Table of minimum direct gaps for crystals of space group P4/mmm that contain sulfur

In this round I calculated minimum direct gaps for 7 crystals of space group P4/mmm that contain sulfur using GPAW 26.7.0 with HSE06@PBE, and I list the values here. Before these calculations, the structures had been relaxed with r2SCAN. The column of mean atomic mass is derived from the formula of each crystal rather than calculated.

| crystal | mean atomic mass (u) | minimum direct gap (eV) |
|---|---|---|
| Pb2SeS | 131 | 0.630 |
| KHf2BiS6 | 80 | 1.242 |
| HfSnSO2 | 72 | 1.253 |
| Sr2SeS | 72 | 3.323 |
| Mg2TeS | 52 | 2.048 |
| SrCaS2 | 48 | 3.572 |
| Na4SeS | 34 | 3.158 |

On the whole, a lower mean atomic mass is mostly found in the crystals whose minimum direct gap is larger. The trend fails for Sr2SeS and Mg2TeS. Sr2SeS leads in minimum direct gap, 3.323 eV to 2.048 eV, and yet its mean atomic mass of 72 u is higher than the 52 u of Mg2TeS.